# Computed minimum direct gap and ionisation energy for a set of films with (11-20) faces

For 18 films with (11-20) faces, the minimum direct gap and ionisation energy were calculated with PBE+D3(BJ) in SIESTA. The values are given below. Prior to these calculations, all structures had been relaxed with PBEsol.

| crystal | crystal structure | film | minimum direct gap (eV) | ionisation energy (eV) |
|---|---|---|---|---|
| Cs2SnF6(11-20) | P-3m1 | 12.6 Å | 5.1 | 7.62 |
| Be2CdHgS4(11-20) | P3m1 | 3.7 Å | 2.7 | 5.98 |
| Na3I2Br(11-20) | P-6m2 | 8.6 Å | 3.9 | 5.95 |
| Ga2AsP(11-20) | P3m1 | 5.9 Å | 1.4 | 5.37 |
| MgZnO2(11-20) | R3m | 6.5 Å | 2.3 | 5.29 |
| Al2GaIn2As5(11-20) | R3m | 4.1 Å | 1.9 | 5.27 |
| GaInN2(11-20) | P3m1 | 8.4 Å | 0.8 | 5.26 |
| HgCdTe2(11-20) | P3m1 | 6.9 Å | 1.8 | 5.19 |
| Ga2InP3(11-20) | P3m1 | 7.9 Å | 1.6 | 5.17 |
| CdHg4Te4Se(11-20) | R3m | 4.6 Å | 1.8 | 5.07 |
| Al5Sb4As(11-20) | R3m | 4.3 Å | 1.7 | 5.04 |
| GaAlAs2(11-20) | P3m1 | 16.0 Å | 1.3 | 5.03 |
| In2AsP(11-20) | R3m | 8.5 Å | 1.2 | 5.00 |
| Al4Ga2Sb3P3(11-20) | – | 9 Å, P at the surface | 0.7 | 4.91 |
| GaInSb2(11-20) | P3m1 | 4.4 Å | 1.4 | 4.90 |
| Al4Ga2Sb3As3(11-20) | – | 9 Å, As at the surface | 0.9 | 4.83 |
| Al2Ga3Sb2As3(11-20) | R3m | 8.3 Å | 1.3 | 4.78 |
| Mg3ZnSe4(11-20) | R-3m | 9.6 Å | 0.8 | 4.67 |

Crystals with a larger minimum direct gap mostly have a higher ionisation energy as well. Against the tendency, the ionisation energy of GaInSb2(11-20) is lower than that of GaInN2(11-20) (4.90 eV against 5.26 eV), although GaInSb2(11-20) has the larger minimum direct gap (1.4 eV against 0.8 eV). A further exception is found for HgCdTe2(11-20) and Ga2AsP(11-20): HgCdTe2(11-20) has the larger minimum direct gap (1.8 eV against 1.4 eV), yet its ionisation energy is lower than that of Ga2AsP(11-20) (5.19 eV against 5.37 eV). The ionisation energy of Cs2SnF6(11-20), 7.62 eV, is the highest ionisation energy in the table. At the other end stands Mg3ZnSe4(11-20) with 4.67 eV.